### Table of minimum direct gaps for crystals of two elements

The data set covers 13 crystals of two elements. Their minimum direct gaps are computed values, from r2SCAN+rVV10 calculations run in VASP. Geometry relaxation was done separately with PBE, and the resulting structures were used as they stood. Mean atomic mass depends only on the formula, so it is listed as given rather than computed.

\begin{tabular}{lrrr}
\hline
crystal & structure & mean atomic mass (u) & minimum direct gap (eV) \\
\hline
TiC & zinc blende & 29.9 & 0.68 \\
TiO2 & P4\_2/mnm & 26.6 & 2.18 \\
Cu2O & Pn-3m & 47.7 & 0.66 \\
Si3C & R3 & 24.1 & 1.02 \\
Si7Sn & P-43m & 39.4 & 0.36 \\
HfO2 & Pca2\_1 & 70.2 & 5.09 \\
HfO2 & I4\_1/amd & 70.2 & 5.17 \\
BSb & zinc blende & 66.3 & 2.71 \\
InP & wurtzite & 72.9 & 0.92 \\
SiC & wurtzite & 20.0 & 4.40 \\
ScN & rock salt & 29.5 & 1.30 \\
Y2O3 & P6/mmm & 45.2 & 2.59 \\
RuSi & P2\_13 & 64.6 & 0.39 \\
\hline
\end{tabular}

The minimum direct gap of a crystal here gives little indication of its mean atomic mass. The values of minimum direct gap span from 0.36 eV (Si7Sn) up to 5.17 eV (HfO2 (I4_1/amd)).